The following table gives calculated values of the distance to the site's neighbours and density of states near the Fermi level for 8 point defects in crystals that contain titanium. All calculations were carried out with PBEsol in VASP.

| crystal | crystal structure | defect | mean distance to neighbours (Å) | DOS within 0.4 eV of the Fermi level (states/eV per atom) |
|---|---|---|---|---|
| Ti | hcp | Hf-doped, cell of 36 atoms | 2.911 | 1.3 |
| Ti2SiGe | Pmma | 12.5% Sb | 2.709 | 0.7 |
| Ti4WC5 | R-3m | 20% P | 2.491 | 0.4 |
| TiNbAl6 | Cmmm | Mo-doped, cell of 32 atoms | 2.793 | 0.3 |
| Ti2Ta2NbC5 | R3m | 16.7% W | 2.180 | 0.3 |
| TiZnPd2 | P4/mmm | 12.5% Mn | 2.726 | 0.8 |
| TiO | NiAs type | Nb-doped, cell of 36 atoms | 2.184 | 0.4 |
| Ti2W5 | Fmmm | 25% Zr | 2.795 | 0.8 |

The distance to the site's neighbours ranged from 2.180 Å for Ti2Ta2NbC5 with 16.7% W to 2.911 Å for Hf-doped Ti. Crystals with a larger distance to the site's neighbours tended to have a higher density of states near the Fermi level as well. An exception was found in Mo-doped TiNbAl6 and Ti2SiGe with 12.5% Sb. Although the distance to the site's neighbours was larger for Mo-doped TiNbAl6 (2.793 Å) than for Ti2SiGe with 12.5% Sb (2.709 Å), the density of states near the Fermi level of Mo-doped TiNbAl6 was lower: 0.3 states/eV per atom against 0.7 states/eV per atom. With a distance to the site's neighbours of 2.793 Å for Mo-doped TiNbAl6 and 2.795 Å for Ti2W5 with 25% Zr, the two were almost equal in this respect, yet their density of states near the Fermi level differed clearly, at 0.3 states/eV per atom against 0.8 states/eV per atom.